## The volume per atom and density of crystals of space group Ima2

For 9 crystals of space group Ima2, the volume per atom and density were calculated with PET-OMAD-S, using UPET 0.3.1, and are collected in the table below. The mean atomic mass is not a result of the calculations. It follows directly from the chemical formula.

```json
[
  {"crystal": "HfTaSi", "volume per atom (Å³)": 16.90, "density (g/cm³)": 12.69, "mean atomic mass (u)": 129.2},
  {"crystal": "Al2AsP", "volume per atom (Å³)": 21.63, "density (g/cm³)": 3.07, "mean atomic mass (u)": 40.0},
  {"crystal": "YAlN2", "volume per atom (Å³)": 14.03, "density (g/cm³)": 4.26, "mean atomic mass (u)": 36.0},
  {"crystal": "HfSnN2", "volume per atom (Å³)": 16.61, "density (g/cm³)": 8.13, "mean atomic mass (u)": 81.3},
  {"crystal": "KNaSiAs2", "volume per atom (Å³)": 26.69, "density (g/cm³)": 2.99, "mean atomic mass (u)": 48.0},
  {"crystal": "ZrWSi", "volume per atom (Å³)": 16.32, "density (g/cm³)": 10.28, "mean atomic mass (u)": 101.0},
  {"crystal": "ZrWC", "volume per atom (Å³)": 13.05, "density (g/cm³)": 12.18, "mean atomic mass (u)": 95.7},
  {"crystal": "GaAlSb2", "volume per atom (Å³)": 28.83, "density (g/cm³)": 4.90, "mean atomic mass (u)": 85.1},
  {"crystal": "ZrWGe", "volume per atom (Å³)": 17.01, "density (g/cm³)": 11.31, "mean atomic mass (u)": 115.9}
]
```

The density ranges from 2.99 g/cm³ for KNaSiAs2 to 12.69 g/cm³ for HfTaSi. Crystals with a higher density tend to have a higher mean atomic mass as well, though not without exception.

Not every pair follows the tendency. YAlN2 has the higher density (4.26 g/cm³, compared with 2.99 g/cm³ for KNaSiAs2), yet its mean atomic mass is lower (36.0 u, compared with 48.0 u). The heavier atoms of KNaSiAs2 do not make it denser than YAlN2, because they take up more room: 26.69 Å³ per atom compared with 14.03 Å³.